For 12 point defects in crystals that contain molybdenum, the density of states near the Fermi level and defect formation energy were calculated with r2SCAN using VASP 6.6.1. The results are given in the table below.

| crystal | crystal structure | defect | DOS within 0.4 eV of the Fermi level (states/eV per atom) | defect formation energy (eV) |
|---|---|---|---|---|
| MoB2 | R-3m | N interstitial, cell of 25 atoms | 0.208 | 3.15 |
| Ta4WMo5 | P4/mmm | Mo vacancy (site 1 of 3), cell of 39 atoms | 0.638 | 3.50 |
| NbMoN2 | P-6m2 | Nb vacancy, cell of 35 atoms | 0.339 | 1.06 |
| TiMo | Cmmm | Ti-on-Mo antisite, cell of 32 atoms | 1.101 | 0.03 |
| Nb2MoSi6 | C222 | Si vacancy (next to 3 Mo, 2 Nb and 9 Si), cell of 35 atoms | 0.331 | 2.00 |
| Al3Ru4Mo | I4/mmm | Ru-on-Mo antisite, cell of 32 atoms | 0.537 | 1.63 |
| Ta2WMoP4 | Amm2 | Ta vacancy (site 2 of 2), cell of 23 atoms | 0.345 | 3.43 |
| OsMo3 | Pm-3n | Os vacancy, cell of 31 atoms | 0.927 | 3.37 |
| TaMoN2 | P6_3/mmc | N vacancy, cell of 31 atoms | 0.283 | 3.29 |
| TaWMoN3 | R3 | Mo-on-Ta antisite, cell of 24 atoms | 0.478 | 1.77 |
| BaMoO3 | cubic perovskite | Ba vacancy, cell of 34 atoms | 0.364 | 3.89 |
| WMo3 | P4/mmm | W-on-Mo antisite (next to 4 Mo and 4 W), cell of 32 atoms | 0.562 | 0.02 |

Within this table, the density of states near the Fermi level could not be predicted from the defect formation energy. The defects were treated as neutral. Their energies were taken relative to the pure elements as the reservoir for added or removed atoms.